Calculated band gap, ionisation energy and electron affinity of sheets that contain oxygen

We report the band gap, ionisation energy and electron affinity of 7 sheets that contain oxygen, calculated at the PBE level with CP2K. Crystal structures were relaxed beforehand with rev-vdW-DF2.

\begin{tabular}{lrrrr}
\hline
crystal & form & band gap (eV) & ionisation energy (eV) & electron affinity (eV) \\
\hline
WO2F2 & 2 layers & 2.026 & 8.826 & 6.8 \\
SnPbO2 & single layer & 2.479 & 4.539 & 2.1 \\
HfSnO3 & single layer & 3.661 & 5.465 & 1.8 \\
NiPtO4 & single layer & 0.582 & 7.382 & 6.8 \\
WBr2O2 & 2 layers & 0.687 & 6.750 & 6.1 \\
WO2 & parallel, O over a hollow & 1.203 & 6.294 & 5.1 \\
CdMoTeO6 & single layer & 3.215 & 8.003 & 4.8 \\
\hline
\end{tabular}

The largest band gap in the table belongs to HfSnO3 (3.661 eV), the smallest to NiPtO4 (0.582 eV). Where the electron affinity is larger, the band gap is usually smaller.

This does not hold for WO2F2 and WBr2O2: WO2F2 has the larger electron affinity (6.8 eV against 6.1 eV), but its band gap is larger (2.026 eV against 0.687 eV). Among the 3 crystals that contain tungsten, the mean band gap is 1.305 eV. For all others it is 2.484 eV.